### Density and band gap in a set of crystals that contain selenium

Here we look at 6 crystals that contain selenium. Their density and band gap were calculated with PBE, using SIESTA, and are given in the table.

| crystal | structure | density (g/cm³) | band gap (eV) |
|---|---|---|---|
| Li2SeO | P-6m2 | 3.168 | 0.000 |
| CdCu2SiSe4 | Pmn2_1 | 5.201 | 0.309 |
| MnSe | NiAs type | 5.728 | 0.390 |
| Zn3Hg5SeS7 | P3m1 | 6.230 | 0.000 |
| Ni5Se8 | C2/m | 6.476 | 0.000 |
| Bi3SbTe5Se | Cm | 7.103 | 0.229 |

We looked for a link between the band gap and the density, but in this table there is no clear one. One limitation is that calculations like this say nothing about whether each crystal can be made. Some are so far only on paper.